For this part of the work we calculated the volume per atom and density of 9 crystals of space group P-6m2, using PBE as implemented in VASP, and the results are collected in the table below.

```
crystal	volume per atom (Å³)	density (g/cm³)
NaAl2	20.52	2.1
Ca2Se	33.51	2.6
ZrSi7	15.86	3.8
NbPdSe3	25.51	5.7
NaTaO	19.54	6.2
PtICl	25.59	7.7
Lu2MnBr	23.87	8.4
Ti2W	16.76	9.2
Hf3Br	21.74	11.8
```

The volume per atom ranges from 15.86 Å³ for ZrSi7 up to 33.51 Å³ for Ca2Se. We see no clear relation between the volume per atom and the density in this table. To obtain the density, the mean atomic mass in u is divided by the volume per atom in Å³, and the quotient is multiplied by 1.6605 to express it in g/cm³.